Each row below is one of 6 single layers, with its mean nearest-neighbour distance, work function, net spin moment per atom and energy above the bulk as calculated by the unnamed code using PBE+D3(BJ).

| crystal | mean nearest-neighbour distance (Å) | work function (eV) | net moment per atom (μB) | energy above the bulk (J/m²) |
|---|---|---|---|---|
| VSe2 | 2.48 | 5.0 | 0.18 | 0.608 |
| NbVSnS6 | 2.43 | 5.8 | 0.13 | 0.479 |
| CoNiO4 | 1.87 | 7.7 | 0.17 | 0.329 |
| Ni2CuI6 | 2.70 | 5.3 | 0.39 | 0.300 |
| VBrO | 2.13 | 4.9 | 0.67 | 0.286 |
| TiBr3 | 2.57 | 4.9 | 0.25 | 0.257 |

Among the crystals in the table, VSe2 has the highest energy above the bulk at 0.608 J/m², and TiBr3 has the lowest at 0.257 J/m². As a rule of thumb for this set, the higher the energy above the bulk, the smaller the net spin moment per atom, with some exceptions. An example that goes the other way: the energy above the bulk of VSe2 (0.608 J/m²) is higher than that of NbVSnS6 (0.479 J/m²), and still VSe2 has a larger net spin moment per atom, 0.18 μB compared with 0.13 μB. Of the crystals in the table, 3 contain vanadium. Their mean energy above the bulk is 0.458 J/m², while the rest average 0.295 J/m².